For 8 crystals of space group R3m, the minimum direct gap, effective hole mass and density were calculated with PBE in VASP. The results are given below.

| crystal | minimum direct gap (eV) | hole mass (mₑ) | density (g/cm³) |
|---|---|---|---|
| NaCNO | 4.594 | 2.64 | 1.815 |
| Al4As3P | 1.918 | 0.26 | 3.304 |
| MgZn4Se2S3 | 1.439 | 0.39 | 4.055 |
| Al6GaSb7 | 0.602 | 0.13 | 4.254 |
| KAgIBr | 2.201 | 0.87 | 4.340 |
| AgBS2 | 0.588 | 0.66 | 4.542 |
| Mg2Zn5O7 | 1.079 | 0.76 | 4.690 |
| BaSnO2 | 2.380 | 1.12 | 5.472 |

The minimum direct gap ranges from 0.588 eV for AgBS2 to 4.594 eV for NaCNO. There is a positive tendency: where the minimum direct gap is larger, the effective hole mass is usually larger. One exception is Al4As3P compared with AgBS2. Its minimum direct gap of 1.918 eV exceeds the 0.588 eV of AgBS2, while its effective hole mass of 0.26 mₑ is smaller than the 0.66 mₑ of AgBS2. A mean minimum direct gap of 2.684 eV is found for the 3 crystals that contain oxygen. The other crystals average 1.350 eV.